### Computed elastic constant C33, mean nearest-neighbour distance and elastic constant C44 for crystals of space group P3m1

The table below lists the elastic constant C33, mean nearest-neighbour distance and elastic constant C44 of 10 crystals of space group P3m1, all calculated with SevenNet-l3i5 in SevenNet.

```
crystal     C33 (GPa)  mean nearest-neighbour distance (Å)  C44 (GPa)
AlGa2Sb3        60.04                                2.680      15.29
Si5Sn7          90.10                                2.628      12.30
AlCu2Ag        152.76                                2.546      10.65
Al7Co4Ag3      209.84                                2.532      31.76
Si3Ge2Sn       112.63                                2.451      30.82
Ni3Cu3Se5S     120.83                                2.331       6.70
LaY2ScO6       156.85                                2.269      63.84
ZrTi2Nb3N6     374.53                                2.185     125.63
GaB2As3        186.41                                2.133      36.63
Si7PbC8        378.22                                1.918      88.75
```

Crystals with a larger mean nearest-neighbour distance mostly show a lower elastic constant C33, although not every pair need follow this. Compare AlCu2Ag and Si3Ge2Sn. AlCu2Ag has the larger mean nearest-neighbour distance, 2.546 Å against 2.451 Å, yet the elastic constant C33 of AlCu2Ag, at 152.76 GPa, is higher than the 112.63 GPa of Si3Ge2Sn. At the top end of the elastic constant C33 values sits Si7PbC8 with 378.22 GPa. At the bottom end is AlGa2Sb3 with 60.04 GPa.

It should be kept in mind that calculations like these do not show whether each of these crystals can be made, and some have so far existed only on paper.